# Table of Poisson's ratio, density and Debye temperature for a set of crystals that contain molybdenum

Calculations with MACE-MPA-0 in MACE 0.3.16 have now been completed for 10 crystals that contain molybdenum, and the table presents the resulting Poisson's ratio, density and Debye temperature.

```
crystal     structure  Poisson's ratio  density (g/cm³)  elastic Debye temperature (K)
YTaW3Mo           R3m            0.356             13.7                            278
FeCu2Mo          Pmmm            0.399              8.9                            304
Ta4WMo5        P4/mmm            0.354             13.8                            342
FeMoSbP          P3m1            0.295              8.1                            351
NbCo4Mo         F-43m            0.354              9.5                            389
ZrIr2MoSi2     Pmc2_1            0.307             11.5                            407
CrNi6Mo        P2_1/m            0.304              9.0                            483
Re2MoO9          Cmmm            0.257              5.6                            549
NbAl6Mo          Cmmm            0.244              4.8                            590
CrMoP2          P-3m1            0.230              6.4                            625
```

The highest density in the table belongs to Ta4WMo5 (13.8 g/cm³), the lowest to NbAl6Mo (4.8 g/cm³). In general, the higher the density, the higher the Poisson's ratio, with some exceptions. The comparison of ZrIr2MoSi2 with FeCu2Mo runs against this tendency. Although the density of ZrIr2MoSi2 is higher, at 11.5 g/cm³ compared with 8.9 g/cm³, its Poisson's ratio of 0.307 is lower than the 0.399 of FeCu2Mo. FeCu2Mo and CrNi6Mo show that a similar density need not imply a similar Poisson's ratio: their densities are 8.9 g/cm³ and 9.0 g/cm³, their Poisson's ratios 0.399 and 0.304. It remains outside the scope of such calculations to show whether all these crystals can be made, and some are known only on paper.